The table lists the formation energy and density of states near the Fermi level of 7 crystals of four elements, calculated with PBEsol in SIESTA 5.4.2. Unlike the other columns, the mean atomic mass needs no calculation and follows from the formula.

| crystal | structure | formation energy (eV/atom) | mean atomic mass (u) | DOS within 0.2 eV of the Fermi level (states/eV per atom) |
|---|---|---|---|---|
| Ca2MgZnPd | Imm2 | -0.4026 | 55.3 | 0.574 |
| Al2Ni6BiSb | Pmm2 | -0.0301 | 73.7 | 0.554 |
| TiVMo2N4 | P3m1 | -1.2946 | 43.3 | 0.501 |
| TaWMo2As6 | Cm | -0.2575 | 100.6 | 0.449 |
| InAgSO | P3m1 | -0.5468 | 67.7 | 0.413 |
| La2AlNiO6 | P4/mmm | -2.9979 | 45.9 | 0.100 |
| ZnAl2SnO6 | P-6m2 | -1.8452 | 33.4 | 0.084 |

Sorting by mean atomic mass roughly sorts by formation energy too: a higher mean atomic mass mostly goes with a higher formation energy. TaWMo2As6 and Al2Ni6BiSb break the pattern. TaWMo2As6 has the higher mean atomic mass, 100.6 u to 73.7 u, but its formation energy is lower, -0.2575 eV/atom to -0.0301 eV/atom.